The following table lists 14 films with (10-10) faces together with their band gap, electron affinity and ionisation energy, values that were obtained from PBE calculations carried out in SIESTA. Structural relaxation had been performed earlier with PBEsol, and the resulting crystal structures were used as they were.

| crystal | crystal structure | film | band gap (eV) | electron affinity (eV) | ionisation energy (eV) |
|---|---|---|---|---|---|
| SiGe(10-10) | wurtzite | 16.9 Å, H-capped | 0.73 | 3.563 | 4.293 |
| BaP2C(10-10) | R-3m | 9.0 Å | 0.91 | 3.328 | 4.238 |
| GaInO3(10-10) | P6_3/mmc | 11.5 Å | 1.07 | 4.829 | 5.903 |
| GaN(10-10) | wurtzite | 5.5 Å | 2.05 | 3.588 | 5.633 |
| Sc2InN3(10-10) | P-3m1 | 14.0 Å | 0.39 | 3.039 | 3.424 |
| Li2HfF6(10-10) | P-31m | 4.3 Å | 7.64 | 0.866 | 8.507 |
| InN(10-10) | wurtzite | 15.3 Å | 0.25 | 4.738 | 4.988 |
| ScGa2InO6(10-10) | P-3m1 | 5.7 Å | 2.16 | 4.439 | 6.603 |
| Al6SbAs5(10-10) | P31m | 18.3 Å | 1.35 | 3.647 | 5.000 |
| Sc2GaN3(10-10) | P-3m1 | 5.4 Å | 2.04 | 3.015 | 5.057 |
| LiNbS2(10-10) | P6_3/mmc | 5.8 Å | 0.22 | 4.335 | 4.558 |
| AlAs(10-10) | wurtzite | 17.4 Å | 1.60 | 3.600 | 5.198 |
| CuH(10-10) | wurtzite | 12.2 Å | 0.52 | 3.879 | 4.402 |
| AlN(10-10) | – | 8 Å, Al at the surface | 2.66 | 2.883 | 5.540 |

Looking across the table, the ionisation energy is mostly higher where the band gap is larger, even if this does not hold for every pair of crystals. BaP2C(10-10) runs against this tendency: its band gap of 0.91 eV is larger than that of InN(10-10) (0.25 eV), yet its ionisation energy, 4.238 eV, is lower than the 4.988 eV found for InN(10-10).

Another case runs against the trend. Although the band gap of Sc2GaN3(10-10) is larger than that of GaInO3(10-10) (2.04 eV versus 1.07 eV), the ionisation energy of Sc2GaN3(10-10) is lower, at 5.057 eV compared with 5.903 eV. Within this set, Li2HfF6(10-10) has the largest band gap, at 7.64 eV, whereas LiNbS2(10-10) has the smallest band gap, at 0.22 eV.